## Densities of states near the Fermi level of crystals of three elements

This table holds calculated densities of states near the Fermi level of 18 crystals of three elements. Method: LDA, program: VASP 6.6.1. Structures had been relaxed with PBEsol before these calculations. The mean atomic mass follows directly from the composition and was not calculated.

| crystal | DOS within 0.2 eV of the Fermi level (states/eV per atom) | mean atomic mass (u) |
|---|---|---|
| MnNi6Pt (Pmm2) | 1.5 | 75.3 |
| V4Mn4N (Imm2) | 1.2 | 48.6 |
| Fe3Co2Pt3 (P-4m2) | 1.1 | 108.8 |
| V2Ni2N (P4/mmm) | 1.1 | 46.7 |
| Mn6PdRu (P-6m2) | 1.1 | 67.1 |
| TiCoMo (Ima2) | 1.0 | 67.6 |
| LaTiPb4 (P6/mmm) | 1.0 | 169.3 |
| Ru2SiO (P-6m2) | 1.0 | 61.6 |
| FeNiB (Ima2) | 0.9 | 41.8 |
| VNiPt (Pmmm) | 0.8 | 101.6 |
| Cu2GeSe4 (I-42m) | 0.7 | 73.7 |
| TiWC (Cmmm) | 0.5 | 81.2 |
| AgSnPb (Fmmm) | 0.4 | 144.6 |
| TiSiGe (F222) | 0.4 | 49.5 |
| Ti3CN2 (Immm) | 0.4 | 30.6 |
| Ti2AlC (P6_3/mmc) | 0.3 | 33.7 |
| Cu2AgSn (Pmm2) | 0.3 | 88.4 |
| Si2GeC (Pmn2_1) | 0.2 | 35.2 |

The density of states near the Fermi level is highest for MnNi6Pt, at 1.5 states/eV per atom, and lowest for Si2GeC, at 0.2 states/eV per atom. Between the density of states near the Fermi level and the mean atomic mass of these crystals no clear connection appears. Averaged over the 3 crystals that contain manganese, the density of states near the Fermi level is 1.3 states/eV per atom. The remaining crystals average 0.7 states/eV per atom.